**Net spin moment per atom and degree of spin polarisation near the Fermi level of crystals that contain nickel: calculated values**

For 10 crystals that contain nickel, I calculated the net spin moment per atom and degree of spin polarisation near the Fermi level with LDA in SIESTA. The results are in the table below. Before these calculations, the structures were relaxed with PBE. The column for mean atomic mass requires no calculation, since it follows from the formula.

\begin{tabular}{lrrrr}
\hline
crystal & structure & mean atomic mass (u) & net moment per atom (μB) & degree of spin polarisation (\%) \\
\hline
Fe2Ni & CdI2 type & 57 & 1.88 & 50.7 \\
Fe3Ni3Pt & R3m & 77 & 1.46 & 63.9 \\
Ni2PdPt & I4/mmm & 105 & 0.53 & 64.1 \\
Ni2PdPt & P4mm & 105 & 0.48 & 61.9 \\
FeCoNi2B2 & Fmm2 & 42 & 0.47 & 35.9 \\
MnAl4CoNi4 & P4mm & 46 & 0.43 & 9.3 \\
Ni2CuO3 & P-3m1 & 38 & 0.42 & 7.9 \\
NiCuRh & I4mm & 75 & 0.38 & 29.6 \\
Ni2Au & C2/m & 105 & 0.35 & 74.8 \\
Al5CoNi3Ru & Amm2 & 47 & 0.02 & 1.3 \\
\hline
\end{tabular}

- At 74.8 %, the degree of spin polarisation near the Fermi level of Ni2Au is the highest in the table. That of Al5CoNi3Ru, at 1.3 %, is the lowest.
- The mean atomic mass and the degree of spin polarisation near the Fermi level tend to rise together: crystals with a higher mean atomic mass mostly show a higher degree of spin polarisation near the Fermi level.
- An exception can be seen in Al5CoNi3Ru, whose mean atomic mass (47 u) is higher than that of FeCoNi2B2 (42 u), while its degree of spin polarisation near the Fermi level (1.3 %) is lower than that of FeCoNi2B2 (35.9 %).
- The 3 crystals that contain cobalt have a mean degree of spin polarisation near the Fermi level of 15.5 %, the others one of 50.4 %.